Each row of the table is one of 7 crystals that contain aluminium, and the columns give the density and Grüneisen parameter. All values come from calculations with PBEsol, run in VASP.

| crystal | structure | density (g/cm³) | Grüneisen parameter at 300 K |
|---|---|---|---|
| VAlB | Cmcm | 4.560 | 1.430 |
| V2Al | I4/mmm | 5.158 | 1.177 |
| AlNi | Pmmn | 5.989 | 1.781 |
| Al4Ni3Rh | Im-3m | 6.589 | 1.989 |
| AlAg | Pmmn | 6.957 | 2.213 |
| Al2Au | antifluorite | 7.710 | 1.663 |
| Al3Pt5 | Cmmm | 15.219 | 2.567 |

There is a tendency, with some exceptions, for the Grüneisen parameter to be larger in crystals where the density is higher. Al2Au and Al4Ni3Rh go against this tendency. The density of Al2Au (7.710 g/cm³) is higher than that of Al4Ni3Rh (6.589 g/cm³), yet its Grüneisen parameter (1.663) is smaller than the Grüneisen parameter of Al4Ni3Rh (1.989). Al3Pt5 has the highest density in this set, 15.219 g/cm³, while VAlB has the lowest, 4.560 g/cm³.